# Crystals of space group Cm: effective hole mass and band gap

For 10 crystals of space group Cm, we calculated the effective hole mass and band gap. The calculations used vdW-DF-cx and were carried out in SIESTA 5.4.2. The atomic positions and cells come from an earlier relaxation with PBE+D3(BJ). The calculations did not produce the mean atomic mass. It follows from the formula of each crystal.

```
crystal     hole mass (mₑ)  band gap (eV)  mean atomic mass (u)
AlInSe3               0.57          0.483                  75.7
In2SeS                0.18          0.513                  85.2
Hf2Sn2Se7S            0.61          0.539                  98.3
Hf3Se2S4              0.30          0.622                  91.3
HfSnSe2S2             0.31          0.632                  86.5
Hf3SeS5               0.57          0.675                  86.1
Sn5Se3S7              0.54          0.697                  70.3
WMoSeS3               0.72          0.788                  75.8
W2MoSe3S3             0.73          0.858                  88.5
AlInS3                0.74          0.993                  47.6
```

AlInS3 has the largest effective hole mass in the table. The smallest belongs to In2SeS. In most cases, the crystals with the larger band gap also show the larger effective hole mass. Hf3Se2S4 and AlInSe3 break the pattern. The band gap of Hf3Se2S4, 0.622 eV, is larger than the 0.483 eV of AlInSe3. Even so, its effective hole mass is smaller: 0.30 mₑ against 0.57 mₑ.